**Energy above the bulk and ionisation energy computed for single layers that contain sulfur**

Table 1 gives calculated values of energy above the bulk and ionisation energy for 7 single layers that contain sulfur. The calculations used rev-vdW-DF2 and were run in VASP.

| crystal | energy above the bulk (J/m²) | ionisation energy (eV) |
|---|---|---|
| Al2Ge2S5 | 0.3 | 5.6 |
| SnS | 0.5 | 4.8 |
| ZnPS3 | 0.3 | 6.2 |
| GeSnS2 | 0.5 | 5.0 |
| Sn2SeS | 0.5 | 4.6 |
| PdS2 | 0.4 | 5.8 |
| ZrSnS4 | 0.3 | 6.7 |

The data show a tendency for the ionisation energy and the energy above the bulk to move in opposite directions. A crystal with a higher ionisation energy mostly has a lower energy above the bulk. PdS2 runs against this tendency when compared with Al2Ge2S5. Its ionisation energy is higher, with 5.8 eV as opposed to 5.6 eV. Its energy above the bulk, however, is higher, with 0.4 J/m² as opposed to 0.3 J/m². Across the table, the ionisation energy is highest for ZrSnS4 and lowest for Sn2SeS. The two values are 6.7 eV and 4.6 eV.